Here we have 6 point defects in crystals that contain zirconium. For each one the table gives the distance to the site's neighbours and maximum gap near the Fermi level. These are calculated values, from LDA runs in GPAW.

<table>
<tr><th>crystal</th><th>crystal structure</th><th>defect</th><th>mean distance to neighbours (Å)</th><th>max. gap near the Fermi level (eV)</th></tr>
<tr><td>ZrSnS4</td><td>Imma</td><td>Se-doped, cell of 24 atoms</td><td>2.70</td><td>0.2</td></tr>
<tr><td>ZrHfSeS3</td><td>–</td><td>16.7% P, sheet</td><td>2.54</td><td>0.3</td></tr>
<tr><td>ZrAsBr</td><td>–</td><td>S-doped, sheet, cell of 36 atoms</td><td>2.53</td><td>1.3</td></tr>
<tr><td>ZrSO</td><td>P2_13</td><td>N-doped, cell of 24 atoms</td><td>2.03</td><td>2.2</td></tr>
<tr><td>BaZrO3</td><td>cubic perovskite</td><td>25% Nb</td><td>2.00</td><td>2.9</td></tr>
<tr><td>ZrO2</td><td>Ccce</td><td>25% F, +1.5% biaxial strain in the (110) plane</td><td>2.23</td><td>3.7</td></tr>
</table>

In this set, ZrO2 with 25% F has the largest maximum gap near the Fermi level: 3.7 eV. Se-doped ZrSnS4 lies at the other end, with 0.2 eV. A rough rule holds in this set. A larger maximum gap near the Fermi level tends to come with a smaller distance to the site's neighbours. Treat it as a tendency only. Not every pair follows the trend. For ZrO2 with 25% F the maximum gap near the Fermi level is 3.7 eV and the distance to the site's neighbours is 2.23 Å. For N-doped ZrSO they are 2.2 eV and 2.03 Å. So ZrO2 with 25% F has the larger maximum gap near the Fermi level, but its distance to the site's neighbours is larger. In this table, 3 crystals contain oxygen. Their mean maximum gap near the Fermi level is 2.9 eV. The remaining crystals average 0.6 eV.